For 10 crystals that contain magnesium, we calculated the minimum direct gaps with revPBE+D3(BJ), using Quantum ESPRESSO 7.5. The results are collected in the table below. The crystal structures had been relaxed with PBE before these calculations. The mean atomic mass is given for reference and follows from the formula, not from the calculations.

| crystal | mean atomic mass (u) | minimum direct gap (eV) |
|---|---|---|
| MgTe2 (Pa-3) | 93.2 | 1.13 |
| KMgSb (P4/nmm) | 61.7 | 1.40 |
| MgZnTe2 (Cmmm) | 86.2 | 1.66 |
| MgZnSe2 (Cmmm) | 61.9 | 1.90 |
| K2MgSnO4 (F-43m) | 35.7 | 1.98 |
| Mg6Te5Se (P3m1) | 71.9 | 2.16 |
| MgSnO3 (R-3) | 38.2 | 2.87 |
| Mg2SeS (P3m1) | 39.9 | 2.93 |
| MgGeO3 (R-3) | 29.0 | 3.94 |
| MgSiO3 (R-3) | 20.1 | 6.10 |

The largest minimum direct gap in the table belongs to MgSiO3 (6.10 eV), and the smallest to MgTe2 (1.13 eV). The mean atomic mass and the minimum direct gap broadly move in opposite directions: a higher mean atomic mass usually goes with a smaller minimum direct gap. Mg6Te5Se runs against this trend. Its mean atomic mass is higher than that of KMgSb (71.9 u against 61.7 u), yet its minimum direct gap is larger (2.16 eV against 1.40 eV). The same kind of deviation appears for Mg2SeS relative to K2MgSnO4, since Mg2SeS combines a higher mean atomic mass (39.9 u, compared with 35.7 u) with a larger minimum direct gap (2.93 eV, compared with 1.98 eV). For MgSiO3 6.10 eV, MgGeO3 3.94 eV, MgSnO3 2.87 eV, which varies one element down a group of the periodic table, each step lowers the minimum direct gap.